This table holds calculated values of maximum atomic spin moment, density and volume per atom for 7 crystals that contain palladium. The calculations used PBEsol and were run in VASP 6.6.1. No calculation was needed for the mean atomic mass, which follows from the formula.

| crystal | max. spin moment of an atom (μB) | density (g/cm³) | volume per atom (Å³) | mean atomic mass (u) |
|---|---|---|---|---|
| Co3Pd (R-3m) | 1.751 | 10.11 | 11.6 | 70.80 |
| EuPd2Sn2 (P4/nmm) | 6.518 | 9.09 | 22.0 | 120.44 |
| Fe3Pd2 (I4/mmm) | 2.793 | 9.82 | 12.9 | 76.08 |
| MnFeNi9Pd (Amm2) | 3.154 | 9.38 | 11.0 | 62.12 |
| Mn3Ni2Pd (P2/m) | 3.613 | 8.43 | 12.8 | 64.77 |
| NiAuPd2 (P3m1) | 0.761 | 13.58 | 14.3 | 117.13 |
| Ni2Pd (P-6m2) | 0.768 | 10.29 | 12.0 | 74.60 |

The maximum atomic spin moment is largest for EuPd2Sn2 at 6.518 μB and smallest for NiAuPd2 at 0.761 μB. As the maximum atomic spin moment grows, the density tends to fall, though not in every case. EuPd2Sn2 and Mn3Ni2Pd go against this tendency. EuPd2Sn2 has the larger maximum atomic spin moment (6.518 μB against 3.613 μB), yet its density, 9.09 g/cm³, is higher than that of Mn3Ni2Pd, 8.43 g/cm³. NiAuPd2 and Ni2Pd nearly match in maximum atomic spin moment (0.761 μB and 0.768 μB). In density they are clearly apart, with 13.58 g/cm³ for NiAuPd2 and 10.29 g/cm³ for Ni2Pd.